## Density and mean nearest-neighbour distance across crystals that contain tellurium

Below you'll find density and mean nearest-neighbour distance for 17 crystals that contain tellurium. These are calculated values. I used the unnamed code with r2SCAN+rVV10+SOC.

```
crystal      structure  density (g/cm³)  mean nearest-neighbour distance (Å)
GaCuTeS             Cc             5.45                                 2.36
ReTeS              R3m             9.08                                 2.49
Zn3Te2Se         I-4m2             5.61                                 2.55
Pt3Te4Se2           R3             9.78                                 2.62
Zn4PbTe5           R3m             5.92                                 2.68
Cd2TeSe           P3m1             5.70                                 2.69
Sn3TeSe5            R3             5.90                                 2.73
ZnSnTe2          P-6m2             4.89                                 2.74
WTe2            Pmn2_1             9.26                                 2.74
TiTe           WC type             6.94                                 2.78
HfTi2Te3         P-62c             8.33                                 2.81
Sc2GeTe4           R3m             5.40                                 2.84
HfTe           WC type            10.99                                 2.89
In2GeTe4           R3m             6.43                                 2.89
PbSb2Te2S2        R-3m             6.34                                 2.94
In2GeSb2Te7       P3m1             6.43                                 2.96
Bi2Te2S           R-3m             7.39                                 3.02
```

Of all these crystals, Bi2Te2S has the largest mean nearest-neighbour distance and GaCuTeS the smallest. The values are 3.02 Å and 2.36 Å. Sorting by density doesn't put the mean nearest-neighbour distances in any clear order. A similar density doesn't mean a similar mean nearest-neighbour distance. GaCuTeS has 5.45 g/cm³ and Sc2GeTe4 has 5.40 g/cm³, yet their mean nearest-neighbour distances are 2.36 Å and 2.84 Å.